**Table of net spin moments per atom for crystals that contain oxygen**

Here the calculated net spin moments per atom are shown for 20 crystals that contain oxygen. The values come from PBE+U calculations carried out in GPAW 26.7.0. The calculations start from structures that were relaxed earlier with PBEsol. The mean atomic mass in the table is not a result of the calculations. It follows directly from the chemical formula.

| crystal | structure | net moment per atom (μB) | mean atomic mass (u) |
|---|---|---|---|
| Li2FeCuO4 | I-4m2 | 0.667 | 24.7 |
| VO2 | rutile | 0.333 | 27.6 |
| NaFeO2 | C2/m | 0.000 | 27.7 |
| Ni3P2O8 | P2_1/c | 0.462 | 28.2 |
| TiFeO3 | R-3 | 0.800 | 30.3 |
| Fe2CoO4 | spinel | 1.857 | 33.5 |
| Mn2ZnO4 | I4_1/amd | 1.143 | 34.2 |
| Co3O4 | Fd-3m | 1.467 | 34.4 |
| SrCaVO4 | I4mm | 0.143 | 34.7 |
| Ga2Cu4O7 | P6_3/mmc | 0.304 | 38.9 |
| MnFeSO | R3m | 2.170 | 39.7 |
| BaSrMn2O6 | P-6m2 | 0.600 | 43.1 |
| MgCu2WO6 | R3 | 0.200 | 43.1 |
| AlFe2BiO6 | R3 | 0.000 | 44.4 |
| La2VCoO6 | P4/mmm | 0.542 | 48.4 |
| KLaHfFeO6 | F-43m | 0.400 | 50.8 |
| VCuSeO | Pmm2 | 0.499 | 52.4 |
| BiFeO3 | R3m | 1.000 | 62.6 |
| LaFeAsO | P4/nmm | 0.831 | 71.4 |
| VPb2BiO6 | P4/mmm | 0.102 | 77.0 |

- For Mn2ZnO4 the mean atomic mass is 34.2 u, and for SrCaVO4 it is 34.7 u, which is almost the same. The net spin moment per atom, on the other hand, is 1.143 μB for Mn2ZnO4 and 0.143 μB for SrCaVO4.
- The values in the table do not show any clear tendency linking the mean atomic mass with the net spin moment per atom.
- Taken together, the 3 crystals in the table that contain manganese have a mean net spin moment per atom of 1.304 μB. For the other crystals, the mean is 0.565 μB.